## Density of states near the Fermi level, degree of spin polarisation near the Fermi level and maximum atomic spin moment of crystals that contain selenium

The following table gives the density of states near the Fermi level, degree of spin polarisation near the Fermi level and maximum atomic spin moment for 11 crystals that contain selenium. The values are results of PBE calculations run in SIESTA. Prior to these calculations, the structures had been relaxed with PBE+D3(BJ). Unlike the other columns, the mean atomic mass is derived from the formula alone and not from the calculations.

```
crystal            DOS within 0.2 eV of the Fermi level (states/eV per atom)  degree of spin polarisation (%)  max. spin moment of an atom (μB)  mean atomic mass (u)
ZrVSe2S2 (P-3m1)                                                       0.422                               65                               1.3                    61
NbVSe2S2 (P3m1)                                                        0.606                               17                               0.9                    61
TiVSe3S (Pm)                                                           0.500                               49                               1.0                    61
VAgP2Se6 (C2)                                                          0.474                              100                               2.1                    69
VSnSe3S (Pm)                                                           0.513                               56                               1.0                    73
VInSe4 (P2/m)                                                          0.560                               36                               0.8                    80
VSnSe4 (P-3m1)                                                         0.463                               70                               1.4                    81
VSnSe4 (P2/m)                                                          0.562                               53                               1.2                    81
HfVSe3S (Pm)                                                           0.459                               75                               1.2                    83
ReMoSe2S2 (P-6m2)                                                      0.510                                3                               0.2                    84
VPd2Te4Se2 (P3m1)                                                      0.597                               49                               1.7                   104
```

Of all crystals listed, NbVSe2S2 shows the highest density of states near the Fermi level (0.606 states/eV per atom). At the other end of the range stands ZrVSe2S2, with 0.422 states/eV per atom. The degree of spin polarisation near the Fermi level and the density of states near the Fermi level show a broad tendency to run in opposite directions. Crystals with a higher degree of spin polarisation near the Fermi level mostly have a lower density of states near the Fermi level. A counterexample is provided by VPd2Te4Se2 and ReMoSe2S2. The former has the higher degree of spin polarisation near the Fermi level, 49 % as opposed to 3 %, but the higher density of states near the Fermi level, 0.597 states/eV per atom as opposed to 0.510 states/eV per atom.